# Sheets that contain chlorine: electron affinity, band gap and ionisation energy

For 9 sheets that contain chlorine, the table gives electron affinity, band gap and ionisation energy. The values come from rSCAN calculations that I run in GPAW 26.7.0. Before these calculations, PBEsol serves to relax the crystal structures.

```
crystal     electron affinity (eV)  band gap (eV)  ionisation energy (eV)
CoClO                          5.6           0.67                   6.318
In4Br3Cl                       2.6           2.43                   4.989
In4BrCl3                       2.5           2.77                   5.282
MnCdBr2Cl2                     3.9           2.83                   6.699
MnCdCl4                        3.8           2.98                   6.803
CaHgCl4                        4.8           3.31                   8.111
BiCl3                          4.2           3.80                   8.020
CaZnCl4                        3.5           4.91                   8.357
YCl3                           3.2           5.65                   8.814
```

Here the electron affinity and the ionisation energy seem unrelated, at least in any way the table makes clear.